Titanium-doped crystals: calculated change in volume per atom, substitution energy and distance to the site's neighbours

Consider the 11 titanium-doped crystals in the table below, whose change in volume per atom, substitution energy and distance to the site's neighbours have been obtained from r2SCAN+SOC calculations run in the unnamed code.

```
crystal    crystal structure                      defect  change in volume (%)  substitution energy (eV)  mean distance to neighbours (Å)
Pd                       fcc  Ti-doped, cell of 27 atoms                −0.157                     −3.51                             2.73
VMoB4                   Pmmm  Ti-doped, cell of 24 atoms                 0.910                     −1.25                             2.35
VIr3              Cu3Au type  Ti-doped, cell of 32 atoms                 0.407                     −1.16                             2.72
TaC                rock salt  Ti-doped, cell of 54 atoms                −0.234                     −1.15                             2.23
NbIr                  P4/mmm  Ti-doped, cell of 32 atoms                −0.309                     −0.47                             2.81
Nb3In                  Pm-3n  Ti-doped, cell of 32 atoms                −0.058                     −0.29                             3.09
NbCu3S4                P-43m  Ti-doped, cell of 32 atoms                −0.223                     −0.22                             2.27
HfB2                  P6/mmm  Ti-doped, cell of 24 atoms                −1.519                      0.08                             2.47
Hf4Co7Ge6              Im-3m  Ti-doped, cell of 34 atoms                −0.848                      0.38                             2.73
Sc4C3                  I-43d  Ti-doped, cell of 56 atoms                −0.635                      0.52                             2.07
LuH2                fluorite  Ti-doped, cell of 24 atoms                −4.188                      1.15                             2.01
```

The substitution energy ranges from −3.51 eV for Ti-doped Pd up to 1.15 eV for Ti-doped LuH2. The change in volume per atom and the substitution energy tend to move in opposite directions: where the change in volume per atom is larger, the substitution energy is usually lower. Ti-doped VIr3 and Ti-doped Pd go against this tendency. Ti-doped VIr3 has the larger change in volume per atom (0.407 % against −0.157 %), yet its substitution energy is higher: −1.16 eV against −3.51 eV.

The defect energies are for neutral defects, with atoms exchanged with the pure elements.